Calculated Young's modulus and formation energy of crystals that contain indium

This table holds calculated Young's modulus and formation energy for 13 crystals that contain indium. The method is PET-OMAD-S+D3(BJ), and the program is UPET 0.3.1.

```
crystal        structure  Young's modulus (GPa)  formation energy (eV/atom)
In5BiSb4             R3m                   50.5                      0.0383
Sc5GaIn2N8            Cm                  319.6                     −1.3759
GaInBN3               Cm                  169.3                     −0.4581
Y2GaInN4           P-42m                  106.8                     −0.9107
In5As2P3            Imm2                   74.9                     −0.1396
Ga3In2P5             R3m                   94.5                     −0.2548
Al5InP6               Cm                  101.7                     −0.4489
InSb            wurtzite                   47.4                      0.0149
Ga4In4AsP7            Pm                   91.9                     −0.2379
Al3GaIn2As3P3         Cm                   87.9                     −0.3036
YInN2               R-3m                  238.0                     −1.0042
Al4GaInN6             R3                  243.6                     −1.1285
Y2Sc3InN6           C2/m                  308.1                     −1.7339
```

The formation energy is mostly lower where the Young's modulus is higher. In5BiSb4 and InSb break the pattern. The Young's modulus of In5BiSb4 is higher (50.5 GPa against 47.4 GPa), but its formation energy is higher (0.0383 eV/atom against 0.0149 eV/atom). Mean formation energy: −1.1019 eV/atom for the 6 crystals that contain nitrogen, −0.1902 eV/atom for the rest.